**Point defects in crystals that contain oxygen and their maximum atomic spin moment and gap between filled and empty levels**

For 16 point defects in crystals that contain oxygen, the maximum atomic spin moment and gap between filled and empty levels given below were obtained from r2SCAN calculations carried out in VASP 6.6.1. The crystal structures used here had previously been relaxed with PBEsol.

```
crystal	crystal structure	defect	max. spin moment of an atom (μB)	gap between filled and empty levels (eV)
CuCrO2	C2/m	Co-doped, cell of 32 atoms	2.8	1.46
TiSiO4	F-43m	Sb-doped, cell of 24 atoms	0.2	1.04
MgCdSn2O6	R3	16.7% N	0.6	0.96
SiO2	Fddd	Si vacancy, cell of 35 atoms	0.8	0.64
Na2GeO3	Cmc2_1	Sb-doped, cell of 36 atoms	0.2	0.61
LuNbSi2O8	I-4m2	Fe-doped, cell of 36 atoms	1.7	0.58
HfO2	P4_2/mnm	C-doped, cell of 24 atoms	0.7	0.56
Cr3AlCl4O4	–	Cr vacancy (6-fold site), sheet, cell of 23 atoms	2.6	0.09
InGaZnO4	R3m	Hg-doped, cell of 28 atoms	0.2	0.05
GdTaO4	C2/c	F-doped, cell of 24 atoms	6.7	0.04
WO3	ReO3 type	W vacancy, cell of 31 atoms	0.8	0.00
Al2O3	R-3c	Zr-doped, cell of 40 atoms	0.7	0.00
ZrTiPb2O6	P4mm	4.17% N	0.5	0.00
KClO3	R3m	Sr-doped, cell of 35 atoms	0.1	0.00
GeNi2O4	spinel	Sb-doped, cell of 28 atoms	1.6	0.00
LiTaO3	R3c	Li vacancy, cell of 39 atoms	0.1	0.00
```

The gap between filled and empty levels shows no systematic dependence on the maximum atomic spin moment for these crystals.